Results: shear modulus and Debye temperature for crystals of space group P3m1

This table holds the shear modulus and Debye temperature of 18 crystals of space group P3m1, calculated with SevenNet-0 in SevenNet. The mean atomic mass column comes straight from the formula, not from the calculations.

```
crystal,shear modulus (GPa),elastic Debye temperature (K),mean atomic mass (u)
AlTlAsP,19.2,213.91,84
Zn2CuO3,27.9,332.38,40
Zn6TeSe5,19.8,225.24,76
MnFe2Ni,114.5,545.84,56
NbVCN,103.0,596.38,42
CoNiPd,59.0,353.11,75
Rb2Al2BiSbO7,16.1,237.52,51
Mg3TeS2,16.6,274.45,44
CdSiSbN,11.6,178.40,69
ZnCd3Te2Se2,11.2,153.58,102
NiPtRu2,64.6,303.74,114
Cd5HgSe2S4,13.8,179.83,87
NiCu3PtIr,51.9,280.10,106
Zn3Te2Se,16.7,195.95,88
LiNbS2,23.7,314.14,41
FeCo4Ni,61.5,394.20,58
MnCo2Ni,82.6,459.79,58
NiCuRu,48.0,317.70,74
```

I get the highest shear modulus for MnFe2Ni, at 114.5 GPa, and the lowest shear modulus for ZnCd3Te2Se2, at 11.2 GPa. Sorting by shear modulus roughly sorts by Debye temperature too, since higher shear moduli tend to come with higher Debye temperatures. An exception is NiPtRu2: its shear modulus is higher than that of Zn2CuO3 (64.6 GPa against 27.9 GPa), yet its Debye temperature is lower (303.74 K against 332.38 K). AlTlAsP and Rb2Al2BiSbO7 also go against the trend: AlTlAsP has the higher shear modulus (19.2 GPa against 16.1 GPa), yet its Debye temperature is lower, 213.91 K against 237.52 K for Rb2Al2BiSbO7. Among the entries, 7 crystals contain nickel. Their mean shear modulus is 68.9 GPa, while the others average 25.4 GPa.